Values of minimum direct gap and mean nearest-neighbour distance in crystals that contain iodine

This entry gives the calculated minimum direct gap and mean nearest-neighbour distance for 14 crystals that contain iodine, obtained with revTPSS in VASP.

```
crystal            minimum direct gap (eV)  mean nearest-neighbour distance (Å)
TlI (Cmcm)                            2.11                               3.3682
RbPbI2Br (Pmmm)                       2.37                               3.3046
Cs2YAgI6 (Fm-3m)                      2.94                               3.2635
CsPbI2Cl (Pmmm)                       2.57                               3.2554
NaI (rock salt)                       3.98                               3.2423
CsSnI2Cl (Pmmm)                       1.85                               3.2067
Cs2SnI6 (Fm-3m)                       0.42                               3.1706
Cs2HfI6 (Fm-3m)                       2.29                               3.1436
CsGeI2Cl (Pmmm)                       2.06                               3.0598
CsCdI2Cl (Pmmm)                       1.95                               3.0578
Cs2PtI6 (Fm-3m)                       0.78                               3.0007
CsRbPtI6 (F-43m)                      0.71                               2.9918
BaSrIN (R3m)                          1.57                               2.9154
CuI (zinc blende)                     1.37                               2.5947
```

In most pairs of crystals, the one with the larger mean nearest-neighbour distance also has the larger minimum direct gap. TlI runs against this trend. Its mean nearest-neighbour distance is larger than that of NaI (3.3682 Å against 3.2423 Å), yet its minimum direct gap is smaller (2.11 eV against 3.98 eV). The table places TlI at the top in mean nearest-neighbour distance with 3.3682 Å and CuI at the bottom with 2.5947 Å.